The following table gives the defect formation energy, outward shift of the neighbours, gap between filled and empty levels and maximum shift of a host atom for 17 point defects in crystals that contain cadmium. The values are results of r2SCAN calculations run in the unnamed plane-wave code.

| crystal | crystal structure | defect | defect formation energy (eV) | mean outward shift of neighbours (Å) | gap between filled and empty levels (eV) | max. shift of a host atom (Å) |
|---|---|---|---|---|---|---|
| Zn3Cd4SeS6 | R3m | Se-on-S antisite (site 1 of 6), cell of 42 atoms | 0.259 | 0.1 | 1.23 | 0.112 |
| ZnCd3Te2Se2 | P3m1 | Te-on-Se antisite (next to 3 Cd and 1 Zn), cell of 32 atoms | 0.542 | 0.1 | 0.58 | 0.130 |
| Na2SrCdSb2 | Pmc2_1 | Cd vacancy, cell of 23 atoms | 1.980 | 0.0 | 0.00 | 0.284 |
| Zn3CdO4 | P3m1 | O vacancy (site 3 of 4), cell of 31 atoms | 2.131 | -0.1 | 1.23 | 0.285 |
| CdSn4Se5 | I4/m | Cd-on-Se antisite (next to 2 Cd and 4 Sn), cell of 30 atoms | 2.308 | 0.0 | 0.00 | 0.172 |
| Cd6TeSe2S3 | Cm | Se vacancy (site 1 of 2), cell of 35 atoms | 2.677 | -0.3 | 1.40 | 0.690 |
| In2CdSiAs4 | I-42m | As vacancy, cell of 31 atoms | 2.885 | -0.3 | 0.00 | 0.756 |
| Cd4SeS3 | P3m1 | Se vacancy, cell of 31 atoms | 2.975 | -0.2 | 1.47 | 0.598 |
| Cd3Cu2Sn3O8 | C2 | O vacancy (next to 1 Cu and 1 Sn), cell of 31 atoms | 3.313 | -0.3 | 0.58 | 0.589 |
| ZnCd4Te4Se | I-4m2 | Cd-on-Te antisite (next to 2 Cd and 2 Zn), cell of 30 atoms | 3.369 | 0.0 | 0.35 | 0.892 |
| ZnCd3HgSe5 | Cm | Cd vacancy (site 2 of 4), cell of 39 atoms | 3.465 | -0.2 | 0.00 | 0.314 |
| Cd2SnO4 | Pbam | O vacancy (5-fold site), cell of 27 atoms | 3.888 | 0.0 | 0.29 | 0.113 |
| Mg2Zn3CdO6 | P3m1 | O vacancy (site 2 of 6), cell of 47 atoms | 4.471 | 0.0 | 1.27 | 0.188 |
| MgCd5S6 | P3m1 | Cd vacancy (site 5 of 5), cell of 47 atoms | 4.780 | -0.1 | 0.00 | 0.186 |
| Mg2ZnCdO4 | Pmm2 | O vacancy (site 1 of 4), cell of 31 atoms | 5.081 | 0.0 | 2.00 | 0.313 |
| BaCdPF | P4/nmm | F vacancy, cell of 31 atoms | 6.716 | 0.1 | 0.00 | 0.111 |
| CdSiSnO5 | C2/c | Si vacancy, cell of 47 atoms | 13.366 | -0.1 | 0.19 | 0.727 |

Knowledge of the maximum shift of a host atom of a crystal in this table gives little indication of its defect formation energy. A comparison of group means shows that the 7 crystals that contain selenium average 2.228 eV in defect formation energy, and the others 4.861 eV. The defect formation energy ranges from 0.259 eV for the Se-on-S antisite in Zn3Cd4SeS6 to 13.366 eV for the Si vacancy in CdSiSnO5.